# Density of states near the Fermi level, Fermi velocity and density across crystals that contain scandium

This entry collects density of states near the Fermi level, Fermi velocity and density of 7 crystals that contain scandium. We calculated everything with PBE+D3(BJ), using VASP.

| crystal | structure | DOS within 0.2 eV of the Fermi level (states/eV per atom) | mean Fermi velocity (×10⁵ m/s) | density (g/cm³) |
|---|---|---|---|---|
| ScAgSeO | Pmm2 | 0.23 | 6.724 | 3.966 |
| ScSe | rock salt | 0.60 | 6.604 | 5.217 |
| CuScO2 | P4/mmm | 0.29 | 5.263 | 5.601 |
| ScSe | zinc blende | 0.66 | 4.138 | 3.855 |
| ScInGeS | P3m1 | 0.21 | 2.769 | 4.490 |
| ScSe | wurtzite | 1.73 | 1.400 | 3.954 |
| ScCl | R-3m | 1.74 | 0.926 | 2.931 |

There is a general tendency for a higher density of states near the Fermi level to come with a lower density. Compare ScSe (rock salt) with ScAgSeO: density of states near the Fermi level is 0.60 states/eV per atom and 0.23 states/eV per atom, density is 5.217 g/cm³ and 3.966 g/cm³. So ScSe (rock salt) has the higher density of states near the Fermi level but the higher density. Likewise for CuScO2 and ScInGeS: with 0.29 states/eV per atom against 0.21 states/eV per atom, CuScO2 has the higher density of states near the Fermi level, yet CuScO2 is the one whose density is higher (5.601 g/cm³ vs. 4.490 g/cm³). The density of states near the Fermi level runs from 0.21 states/eV per atom for ScInGeS up to 1.74 states/eV per atom for ScCl.